**The ionisation energy and band gap of films with (001) faces**

The table below holds 9 films with (001) faces. Its columns give the ionisation energy and band gap. The values come from calculations with PBE in GPAW. The atomic positions and cells had already been relaxed with LDA.

| crystal | crystal structure | film | ionisation energy (eV) | band gap (eV) |
|---|---|---|---|---|
| PbS(001) | rock salt | 11.7 Å | 4.21 | 1.218 |
| Fe3Se2S4(001) | – | 8 Å, Se at the surface | 4.35 | 0.402 |
| FeS2(001) | – | 8 Å, S at the surface | 4.50 | 0.518 |
| MgO(001) | rock salt | 10.4 Å | 5.16 | 3.730 |
| Ta2O5(001) | C2/m | 13.8 Å | 6.37 | 2.187 |
| ZrHfO4(001) | P2_1/c | 10.7 Å | 6.50 | 3.631 |
| TiO2(001) | P4_2/mnm | 5.8 Å | 6.71 | 2.685 |
| ZnSnO3(001) | C2/m | 11.6 Å | 7.70 | 1.706 |
| SiO2(001) | P4_12_12 | 8.5 Å | 7.88 | 3.858 |

Of all crystals in the table, SiO2(001) has the highest ionisation energy, at 7.88 eV. The lowest ionisation energy belongs to PbS(001), at 4.21 eV. Crystals with a larger band gap mostly have a higher ionisation energy as well. This is a tendency, not a strict rule. Compare MgO(001) with ZnSnO3(001). The band gap of MgO(001) is larger, 3.730 eV against 1.706 eV. But the ionisation energy of MgO(001) is lower, 5.16 eV against 7.70 eV. Among the crystals that contain sulfur, 3 in all, the mean ionisation energy is 4.35 eV. Among the remaining ones it is 6.72 eV.